Values of lattice parameters a for crystals of space group R3m that contain arsenic

The table lists the lattice parameters a of 9 crystals of space group R3m that contain arsenic, calculated with PET-MAD-S 1.6+D3(BJ) in UPET 0.3.1. Unlike the other columns, the mean atomic mass requires no calculation beyond the formula.

```
crystal	a (Å)	mean atomic mass (u)
AlBAs2	3.6702	46.91
Ga5AsP4	3.8621	54.74
Al5AsP4	3.8813	33.37
GaAlAs2	3.9926	61.64
AgBiAsCl	3.9943	106.81
Ga3In2As5	4.1106	81.34
AlInAs2	4.1418	72.91
In5AsP4	4.1798	77.29
GaInSbAs	4.3043	95.31
```

Extremes of lattice parameter a: maximum 4.3043 Å (GaInSbAs), minimum 3.6702 Å (AlBAs2). The table shows a broad positive relation between mean atomic mass and lattice parameter a: a higher mean atomic mass usually accompanies a larger lattice parameter a. An exception is AgBiAsCl: its mean atomic mass is higher than that of In5AsP4 (106.81 u against 77.29 u), yet its lattice parameter a is smaller (3.9943 Å against 4.1798 Å).